Here we look at 10 crystals that contain vanadium. For each one, the table gives the elastic constant C44, mean nearest-neighbour distance and elastic constant C12 as calculated with MACE-MPA-0 using MACE.

| crystal | C44 (GPa) | mean nearest-neighbour distance (Å) | C12 (GPa) |
|---|---|---|---|
| TiVFe2 (P4/mmm) | 87 | 2.51 | 105.9 |
| VFe3 (Cu3Au type) | 107 | 2.51 | 103.8 |
| V5Mn5Si6 (P31m) | 89 | 2.39 | 124.8 |
| V6NiSi (Pm-3) | 72 | 2.39 | 110.5 |
| VS (I4_1md) | 83 | 2.36 | 125.4 |
| NbVC2 (P4/mmm) | 143 | 2.17 | 260.0 |
| ZrHfVN3 (I4mm) | 88 | 2.17 | 173.5 |
| VCrO3 (R32) | 86 | 2.02 | 170.1 |
| VAlC2 (P3m1) | 62 | 1.93 | 206.7 |
| ScV4N5 (P4/mmm) | 8 | 1.85 | 170.1 |

Looking down the column, NbVC2 has the highest elastic constant C12 in the table (260.0 GPa), while VFe3 has the lowest (103.8 GPa). Next, compare elastic constant C12 and mean nearest-neighbour distance. In this table, a higher elastic constant C12 usually goes along with a smaller mean nearest-neighbour distance. Looking closely, NbVC2 and ScV4N5 do not fit the pattern. The elastic constant C12 is 260.0 GPa for NbVC2 and 170.1 GPa for ScV4N5, while the mean nearest-neighbour distance is 2.17 Å for NbVC2 and 1.85 Å for ScV4N5, so the mean nearest-neighbour distance of NbVC2 is larger.